Crystals with the rutile structure compared by Young's modulus, lattice parameter c, elastic constant C13 and bulk modulus

For 12 crystals with the rutile structure the table gives Young's modulus, lattice parameter c, elastic constant C13 and bulk modulus, each value calculated at the PBEsol level with the unnamed plane-wave code.

```
crystal	Young's modulus (GPa)	c (Å)	C13 (GPa)	bulk modulus (GPa)
SnO2	229.25	3.212	143.3	191.1
HfO2	267.63	3.210	152.2	221.7
IrO2	281.51	3.154	217.2	299.8
ZnF2	96.95	3.128	93.6	110.5
RuO2	262.87	3.092	216.7	285.1
Ti2N	319.42	3.003	114.7	219.6
TiO2	289.00	2.939	162.1	228.1
NbO2	265.10	2.885	182.0	254.4
GeO2	332.53	2.884	167.2	229.3
VO2	308.78	2.802	164.6	248.4
SiO2	506.59	2.678	185.6	291.4
WO2	407.58	2.671	167.5	313.5
```

There is a tendency here: where the elastic constant C13 is higher, the bulk modulus is usually higher too. The tendency does not hold for every pair. RuO2 has the higher elastic constant C13 (216.7 GPa against 167.5 GPa for WO2), yet its bulk modulus of 285.1 GPa is lower than that of WO2, at 313.5 GPa. WO2 comes out with the highest bulk modulus in the table, 313.5 GPa, while ZnF2 has the lowest, 110.5 GPa. In SiO2 291.4 GPa, GeO2 229.3 GPa, SnO2 191.1 GPa, one element steps down its group while the rest stay put, and each step lowers the bulk modulus.